This page collects calculated band gaps for 12 crystals of space group P4/mmm that contain oxygen. The calculations were carried out in FLEUR at the LDA (VWN) level. The calculations were done on structures that had previously been relaxed with r2SCAN. The mean atomic mass is not a calculated result but follows from the formula.

| crystal | band gap (eV) | mean atomic mass (u) |
|---|---|---|
| BaHfAl2O6 | 2.04 | 47 |
| CaTaNO2 | 0.31 | 53 |
| CaHfAl2O6 | 2.13 | 37 |
| CaMnO2 | 0.00 | 32 |
| TaAlPb2O6 | 1.44 | 72 |
| TaFePb2O6 | 0.00 | 75 |
| SrHfAl2O6 | 2.09 | 42 |
| TaO2F | 1.46 | 58 |
| CaCrO2 | 0.00 | 31 |
| TaRuPb2O6 | 0.00 | 79 |
| NaHf2BiO6 | 1.93 | 68 |
| SrCaRu2O6 | 0.00 | 43 |

The band gap cannot be told from the mean atomic mass here, since no clear relation between the two is found. Averaged over the 4 crystals that contain hafnium, the band gap is 2.05 eV. For the remaining crystals, the average is 0.40 eV.

Not all of these crystals are necessarily possible to make. Calculations of this kind cannot show this, and some of the crystals exist only on paper.